For 11 crystals that contain iron, we calculated the net spin moment per atom and degree of spin polarisation near the Fermi level with r2SCAN, running the unnamed code. Here is what came out. Before these calculations, we relaxed all structures with LDA. The mean atomic mass needs no calculation, since the formula fixes it.

```
crystal    structure  net moment per atom (μB)  mean atomic mass (u)  degree of spin polarisation (%)
Mn2FeCoB4         Pm                       0.7                  33.5                             52.2
Fe3CoB2         Fmm2                       1.3                  41.3                             43.9
Mn2FeCo         Pmmm                       1.7                  56.2                             62.5
FeNi       CsCl type                       1.8                  57.3                             78.3
Fe2Co3Ni3      P-4m2                       1.6                  58.1                             58.7
BiFeO3           R3c                       0.8                  62.6                             45.5
FeCo5Pd2        P3m1                       1.5                  70.4                             66.5
Fe3CoNiPt       P3m1                       1.8                  80.0                             58.3
Fe3NiPdPt       P3m1                       1.7                  88.0                             59.8
FeCo2Pt         C2/m                       1.7                  92.2                             67.8
FePt       CsCl type                       1.8                 125.5                             73.6
```

Where the degree of spin polarisation near the Fermi level is higher, the net spin moment per atom is usually larger too. FeCo5Pd2 and Fe3CoNiPt go against this. The degree of spin polarisation near the Fermi level of FeCo5Pd2 is higher (66.5 % versus 58.3 %), but its net spin moment per atom, 1.5 μB, is smaller than the 1.8 μB of Fe3CoNiPt. At the top end of the degree of spin polarisation near the Fermi level column is FeNi (78.3 %), and at the bottom end is Fe3CoB2 (43.9 %).